A table of Poisson's ratio and lattice parameter a for crystals of space group F-43m

What this table holds is the Poisson's ratio and lattice parameter a of 6 crystals of space group F-43m. None of it is measured: every value comes from PET-OMat-S+D3(BJ) calculations run in UPET.

| crystal | Poisson's ratio | a (Å) |
|---|---|---|
| BeMoO4 | 0.344 | 7.7999 |
| NaLaMgMoO6 | 0.363 | 7.8175 |
| BeWO4 | 0.346 | 7.8969 |
| LiAl5S8 | 0.279 | 9.9338 |
| Y4MgZnS8 | 0.336 | 10.9699 |
| Cd8TeSe6S | 0.370 | 12.2843 |

If you try to line up the Poisson's ratios against the lattice parameters a, no clear pattern comes out for these crystals. Of all the crystals here, the Poisson's ratio is highest for Cd8TeSe6S (0.370) and lowest for LiAl5S8 (0.279).

Calculations like these can't show whether every one of these crystals can be made, and some are known only on paper.